For 8 point defects in crystals that contain gallium, the maximum atomic spin moment and maximum gap near the Fermi level were calculated with WC using SIESTA. The values are given below. Prior to these calculations, the geometries were relaxed using another method, PBE.

```
crystal     crystal structure                                      defect  max. spin moment of an atom (μB)  max. gap near the Fermi level (eV)
Al2Ga3InN6               P3m1            N interstitial, cell of 37 atoms                             0.575                               0.422
Ga2O3                    R-3c                Ga vacancy, cell of 39 atoms                             0.489                               1.989
AlGaO3                     Cm  Ga vacancy (6-fold site), cell of 29 atoms                             0.481                               3.000
GaBiO3                    R3c                                     16.7% N                             0.452                               1.993
ZnGa2O4                spinel                Zn vacancy, cell of 27 atoms                             0.446                               2.014
GaIn3O6                    R3                Ga vacancy, cell of 39 atoms                             0.389                               1.012
La3Al2GaO9              P-3m1                Al vacancy, cell of 44 atoms                             0.380                               3.031
ScAlGa2O6                  R3                  Mg-doped, cell of 40 atoms                             0.059                               3.668
```

Where a crystal has a larger maximum gap near the Fermi level than another, its maximum atomic spin moment is in most cases smaller. Exceptions exist, such as the Ga vacancy in AlGaO3 compared with the Ga vacancy in GaIn3O6. The maximum gap near the Fermi level of the Ga vacancy in AlGaO3 (3.000 eV) is larger than that of the Ga vacancy in GaIn3O6 (1.012 eV), but its maximum atomic spin moment (0.481 μB) is larger than 0.389 μB.